For 6 crystals of space group P6_3mc that contain oxygen, the band gaps were calculated with PBE+D3(BJ), using CP2K. The results are collected in the table that follows. The atomic positions and cell shapes come from a prior relaxation at the PBE level. The mean atomic mass is included for reference. It depends only on the formula and not on any calculation.

| crystal | band gap (eV) | mean atomic mass (u) |
|---|---|---|
| MgAg6O4 | 0.00 | 66.9 |
| MgCu6O4 | 0.00 | 42.7 |
| ZnO | 0.65 | 40.7 |
| Zn2CuO3 | 0.00 | 40.4 |
| Na6MgO4 | 1.99 | 20.6 |
| Li6MgO4 | 4.23 | 11.8 |

Where the mean atomic mass is higher, the band gap is generally smaller. The tendency does not hold everywhere. For ZnO, the mean atomic mass is 40.7 u, above the 40.4 u of Zn2CuO3, but the band gap of ZnO, 0.65 eV, is larger than that of Zn2CuO3, 0.00 eV.